**Comparing volume per atom, basal-plane lattice thermal conductivity at 300 K and minimum direct gap among crystals of three elements**

Below, 11 crystals of three elements are compared by their volume per atom, basal-plane lattice thermal conductivity at 300 K and minimum direct gap, each calculated with PBEsol as implemented in Quantum ESPRESSO.

```
crystal	volume per atom (Å³)	basal-plane lattice thermal conductivity at 300 K (W/(m K))	minimum direct gap (eV)
ZnGeN2 (I-42d)	11.29	59.28	1.606
Li2SnN2 (P-3m1)	10.00	13.63	2.251
Al3Sb2P (I-4m2)	25.94	26.06	0.794
Ga3P2N (I-4m2)	16.85	33.76	0.227
Li2HfN2 (P-3m1)	9.82	18.09	2.709
CaZn2N2 (P-3m1)	12.06	10.11	0.795
AlSiP (R3m)	20.39	69.36	1.777
Al2BP3 (I-4m2)	17.23	48.85	0.892
NaMgP (P4/nmm)	21.11	2.77	1.617
Sr2PI (R-3m)	33.29	2.11	1.536
Al2GaN3 (P4/nmm)	8.69	22.38	2.381
```

For these crystals, the basal-plane lattice thermal conductivity at 300 K and the volume per atom appear to vary independently of each other.